Results for crystals that contain boron: volume per atom and band gap

For 9 crystals that contain boron, the volume per atom and band gap were calculated with HISS, using the unnamed code. The results are collected in the following table. The mean atomic mass was not a result of the calculations. It followed directly from the formula.

```json
[
  {"crystal": "Hf3B2", "structure": "P4/mbm", "mean atomic mass (u)": 111.42, "volume per atom (Å³)": 14.6, "band gap (eV)": 0.0},
  {"crystal": "Hf3Nb3B4", "structure": "Amm2", "mean atomic mass (u)": 85.74, "volume per atom (Å³)": 13.5, "band gap (eV)": 0.0},
  {"crystal": "Nb3B2", "structure": "P4/mbm", "mean atomic mass (u)": 60.07, "volume per atom (Å³)": 12.5, "band gap (eV)": 0.0},
  {"crystal": "Co4BC", "structure": "Fdd2", "mean atomic mass (u)": 43.09, "volume per atom (Å³)": 8.7, "band gap (eV)": 0.0},
  {"crystal": "BAs", "structure": "wurtzite", "mean atomic mass (u)": 42.87, "volume per atom (Å³)": 13.4, "band gap (eV)": 2.1},
  {"crystal": "AlB3As2P2", "structure": "Fmm2", "mean atomic mass (u)": 33.90, "volume per atom (Å³)": 14.5, "band gap (eV)": 1.6},
  {"crystal": "B2AsN", "structure": "P-4m2", "mean atomic mass (u)": 27.64, "volume per atom (Å³)": 9.3, "band gap (eV)": 1.2},
  {"crystal": "B4AsP3", "structure": "Cm", "mean atomic mass (u)": 26.39, "volume per atom (Å³)": 11.9, "band gap (eV)": 2.0},
  {"crystal": "BN", "structure": "zinc blende", "mean atomic mass (u)": 12.41, "volume per atom (Å³)": 5.7, "band gap (eV)": 6.7}
]
```

As a tendency, the mean atomic mass decreased across the table as the band gap increased. An exception was found in BAs and B2AsN. Although the band gap was larger for BAs (2.1 eV) than for B2AsN (1.2 eV), the mean atomic mass of BAs was higher: 42.87 u against 27.64 u.